Point defects in crystals that contain oxygen: outward shift of the neighbours, maximum shift of a host atom and gap between filled and empty levels

The table below contains 10 point defects in crystals that contain oxygen. For each of them it gives the outward shift of the neighbours, maximum shift of a host atom and gap between filled and empty levels, which were calculated with PBE using VASP 6.6.1.

```
crystal    crystal structure                                             defect  mean outward shift of neighbours (Å)  max. shift of a host atom (Å)  gap between filled and empty levels (eV)
ZrHf3O8                I-42m         Hf vacancy (site 1 of 2), cell of 23 atoms                                 0.552                          1.298                                      3.24
MgZnO2                  P3m1         O vacancy (next to 4 Zn), cell of 31 atoms                                -0.169                          0.256                                      1.88
WO3                   P2_1/c          O vacancy (site 6 of 6), cell of 31 atoms                                 0.243                          0.254                                      0.00
LiAg3O2                 Ibam  Li-on-Ag antisite (8-fold site), cell of 24 atoms                                -0.231                          0.235                                      0.80
MgSiO3                  C2/m                       Mg vacancy, cell of 29 atoms                                 0.025                          0.189                                      0.00
Zn2Ni3O8              P6_3mc  Ni-on-Zn antisite (6-fold site), cell of 26 atoms                                -0.078                          0.111                                      0.00
Y2TaNbO8                  C2   Nb-on-Y antisite (site 2 of 2), cell of 24 atoms                                -0.069                          0.101                                      0.03
VInSi2O8               I-4m2   V-on-Si antisite (site 1 of 2), cell of 36 atoms                                 0.057                          0.084                                      0.00
MgZnGa4O8              F-43m                Zn-on-Ga antisite, cell of 28 atoms                                 0.056                          0.061                                      0.00
Li2TaNbO6                 R3                Ta-on-Nb antisite, cell of 40 atoms                                 0.001                          0.040                                      3.56
```

In this table, the outward shift of the neighbours and the gap between filled and empty levels show no clear relation to each other.